Crystals that contain hafnium: calculated band gaps

For 13 crystals that contain hafnium, the band gaps were calculated with HSE06 in VASP 6.6.1 and are given in the table. All crystal structures had previously been relaxed using PBE. The mean atomic mass is fixed by the formula of each crystal.

```
crystal                 band gap (eV)  mean atomic mass (u)
SrHfO3 (I4/mcm)                 5.574                 62.82
HfO2 (P4_2/mnm)                 5.522                 70.16
SrHfO3 (R3m)                    5.268                 62.82
Sr3Hf2O7 (I4/mmm)               5.175                 60.99
BaSrZrHfO6 (Pmmm)               4.903                 59.07
ZrHfSiO6 (P3m1)                 3.867                 43.75
HfTi3O8 (Cm)                    3.815                 37.51
HfSnPb2O6 (P4/mmm)              3.593                 80.76
ZrHfTi2O8 (P-1)                 3.589                 41.12
HfTiMn2O6 (R3)                  3.576                 43.22
Ba4ZrHfSn2O12 (I4/mmm)          3.535                 62.42
HfTi2GeO8 (P422)                1.661                 39.57
HfPbO4 (P-4m2)                  1.346                 74.95
```

In this set, the band gap does not follow the mean atomic mass in any clear way. Although SrHfO3 (R3m) and Ba4ZrHfSn2O12 are close in mean atomic mass (62.82 u against 62.42 u), their band gaps are 5.268 eV and 3.535 eV.